Crystals of the Cu3Au type: lattice parameter a and density

This table brings together 21 crystals of the Cu3Au type and reports their lattice parameter a and density, which we compute with PBE+D3(BJ) in VASP. The formula alone determines the mean atomic mass, so this column is not a calculated result.

| crystal | a (Å) | density (g/cm³) | mean atomic mass (u) |
|---|---|---|---|
| S3O | 3.71 | 3.6 | 28.0 |
| ScAl3 | 4.05 | 3.1 | 31.5 |
| TiAl3 | 3.92 | 3.5 | 32.2 |
| AlNi3 | 3.52 | 7.7 | 50.8 |
| Ni3Si | 3.47 | 8.2 | 51.0 |
| ScGa3 | 4.05 | 6.3 | 63.5 |
| ZnGe3 | 4.15 | 6.6 | 70.8 |
| Ca3Lu | 5.28 | 3.3 | 73.8 |
| ScRu3 | 3.89 | 9.8 | 87.0 |
| Sn3O | 4.39 | 7.3 | 93.0 |
| In3Se | 4.70 | 6.8 | 105.9 |
| Sn3Se | 4.69 | 7.0 | 108.8 |
| InSb3 | 4.73 | 7.5 | 120.0 |
| GdIn3 | 4.59 | 8.6 | 125.4 |
| Ag3Au | 4.07 | 12.8 | 130.1 |
| La3In | 4.98 | 7.1 | 132.9 |
| CuAu3 | 3.99 | 17.1 | 163.6 |
| YPt3 | 4.07 | 16.6 | 168.5 |
| Tl3Cu | 4.62 | 11.4 | 169.2 |
| AgAu3 | 4.09 | 17.0 | 174.7 |
| SrBi3 | 4.99 | 9.5 | 178.6 |

At the top of the range in density stands CuAu3 with 17.1 g/cm³. At the bottom stands ScAl3 with 3.1 g/cm³. A higher mean atomic mass usually goes with a higher density, although the trend is not strict. La3In and ScRu3 run against this trend: La3In has the higher mean atomic mass (132.9 u against 87.0 u), yet its density is lower, 7.1 g/cm³ against 9.8 g/cm³. The volume per atom explains why La3In is less dense than ScRu3 although its atoms are heavier: 30.9 Å³ for La3In, against 14.7 Å³ for ScRu3. A further exception involves In3Se and Ni3Si. The mean atomic mass of In3Se is higher than that of Ni3Si (105.9 u versus 51.0 u), but the density of In3Se, at 6.8 g/cm³, is lower than the 8.2 g/cm³ of Ni3Si. Although its atoms are heavier, In3Se is less dense than Ni3Si. The reason is the volume per atom, which is 26.0 Å³ for In3Se and 10.4 Å³ for Ni3Si. Of the crystals in the table, 3 contain gold. Their mean density is 15.6 g/cm³, against 7.4 g/cm³ for the remainder.